## Crystals of space group P4/m that contain carbon: calculated elastic constant C33 and lattice parameter a

This table holds the elastic constant C33 and lattice parameter a that I calculated for 6 crystals of space group P4/m that contain carbon. The calculations were done with MACE-MPA-0 in MACE 0.3.16.

```
crystal   C33 (GPa)  a (Å)
LaNdB4C4        241   5.37
CaMnB4C4        156   5.30
CaZrB4C4        258   5.30
LaScB4C4        228   5.34
CaHfB4C4        258   5.29
CaTaB4C4        214   5.29
```

The lattice parameter a and the elastic constant C33 do not appear to be related in any clear way here.